### Calculated formation energies of crystals that contain silicon

For 12 crystals that contain silicon, the formation energies were calculated in VASP at the PBEsol level and are listed in the table. Mean atomic masses come directly from the formulas, not from the calculations.

| crystal | mean atomic mass (u) | formation energy (eV/atom) |
|---|---|---|
| Zr2Hf4SiGeO16 (P-4m2) | 52.2 | −3.1271 |
| Pt3IrSi2Ge2 (Pm) | 122.4 | −0.6263 |
| CoNi3SiGe (P3m1) | 56.0 | −0.4255 |
| ZrVSi2 (Pmmm) | 49.6 | −0.4126 |
| CrSi (P2_13) | 40.0 | −0.3680 |
| CaCd3Si (P4/nmm) | 81.1 | −0.1436 |
| SiGe3 (Cm) | 61.5 | 0.0099 |
| Si4Ge5Sn3 (P3m1) | 69.3 | 0.1120 |
| Si3GeSnC3 (Pmm2) | 39.0 | 0.2375 |
| MoSi2C3 (Imm2) | 31.4 | 0.2425 |
| Si8Ge3C5 (Pm) | 31.4 | 0.3424 |
| Si6C5 (C2/m) | 20.8 | 0.5355 |

Sorting by mean atomic mass roughly reverses the order by formation energy: a higher mean atomic mass mostly goes with a lower formation energy. Compare CaCd3Si and Zr2Hf4SiGeO16: the mean atomic mass of CaCd3Si is higher (81.1 u against 52.2 u), while its formation energy of −0.1436 eV/atom is higher than the −3.1271 eV/atom of Zr2Hf4SiGeO16.

The same happens for Si4Ge5Sn3 compared with ZrVSi2. With 69.3 u against 49.6 u, Si4Ge5Sn3 has the higher mean atomic mass of the two, while its formation energy (0.1120 eV/atom) is higher than that of ZrVSi2 (−0.4126 eV/atom). The formation energy is highest for Si6C5 and lowest for Zr2Hf4SiGeO16, with values of 0.5355 eV/atom and −3.1271 eV/atom. Among the 4 crystals that contain carbon, the formation energy averages 0.3395 eV/atom. The other crystals average −0.6227 eV/atom.